## Table of mean nearest-neighbour distance, formation energy and density for crystals of space group P4/mmm that contain nitrogen

Values of mean nearest-neighbour distance, formation energy and density are given for 6 crystals of space group P4/mmm that contain nitrogen. They were obtained from RPBE calculations run in SIESTA. The mean atomic mass is fixed by the formula and does not depend on the calculations.

```json
[
  {"crystal": "HfNbN2", "mean atomic mass (u)": 74.85, "mean nearest-neighbour distance (Å)": 2.255, "formation energy (eV/atom)": -1.3586, "density (g/cm³)": 10.80},
  {"crystal": "Zr2HfTiN4", "mean atomic mass (u)": 58.10, "mean nearest-neighbour distance (Å)": 2.272, "formation energy (eV/atom)": -1.7298, "density (g/cm³)": 8.22},
  {"crystal": "ZrNbN2", "mean atomic mass (u)": 53.04, "mean nearest-neighbour distance (Å)": 2.267, "formation energy (eV/atom)": -1.3792, "density (g/cm³)": 7.55},
  {"crystal": "TiMoN2", "mean atomic mass (u)": 42.96, "mean nearest-neighbour distance (Å)": 2.157, "formation energy (eV/atom)": -0.9707, "density (g/cm³)": 7.07},
  {"crystal": "TiNbN2", "mean atomic mass (u)": 42.20, "mean nearest-neighbour distance (Å)": 2.186, "formation energy (eV/atom)": -1.3839, "density (g/cm³)": 6.69},
  {"crystal": "Sc3InN4", "mean atomic mass (u)": 38.21, "mean nearest-neighbour distance (Å)": 2.259, "formation energy (eV/atom)": -1.3601, "density (g/cm³)": 5.19}
]
```

Crystals with a larger mean nearest-neighbour distance tend to have a lower formation energy. A deviation: Sc3InN4 has mean nearest-neighbour distance 2.259 Å and formation energy −1.3601 eV/atom, while TiNbN2 has mean nearest-neighbour distance 2.186 Å and formation energy −1.3839 eV/atom. Although the mean nearest-neighbour distance of Sc3InN4 is larger, its formation energy is higher. The mean nearest-neighbour distance is largest for Zr2HfTiN4 and smallest for TiMoN2, at 2.272 Å and 2.157 Å respectively.